VASP 6.6.1 was used to calculate ionisation energy and band gap at the PBE+D3 level for 12 films that contain aluminium, and the table reports the values obtained. The geometries are those obtained from an earlier relaxation with PBE.

```
crystal               crystal structure                     film  ionisation energy (eV)  band gap (eV)
AlGa2P3(010)                       Imm2                   11.7 Å                    5.50           1.20
AlGa2As3(11-20)                    P3m1                   10.2 Å                    5.05           0.83
Al5Ga5In5As9P6(010)                   –   10 Å, P at the surface                    5.10           0.83
Al3InSb2P2(010)                      Cm                   10.6 Å                    5.14           0.85
AlGaIn3As3N2(010)                    Cm                    7.8 Å                    5.00           0.72
AlGaInAs3(100)                     Imm2                    8.3 Å                    4.98           1.04
Al2BiAs(11-20)                     P3m1                   10.7 Å                    4.55           0.76
Al3As2P(11-20)                     P3m1                    4.0 Å                    5.76           2.04
Al5Ga5In5Sb6As9(010)                  –  10 Å, Sb at the surface                    4.35           0.27
InAlN2(11-20)                      P3m1                    5.0 Å                    5.10           0.67
Al2InAs2P(100)                     Imm2                    8.2 Å                    5.30           1.24
Al2AsP(100)                       P-4m2                   13.9 Å                    5.43           0.90
```

On the whole, band gap follows ionisation energy. Entries with a higher ionisation energy mostly show a larger band gap. Al5Ga5In5As9P6(010) and AlGaInAs3(100) deviate from this tendency. Al5Ga5In5As9P6(010) has the higher ionisation energy of the two (5.10 eV against 4.98 eV), yet its band gap is smaller than that of AlGaInAs3(100) (0.83 eV against 1.04 eV). Of all entries, Al3As2P(11-20) has the highest ionisation energy, 5.76 eV, and Al5Ga5In5Sb6As9(010) the lowest, 4.35 eV.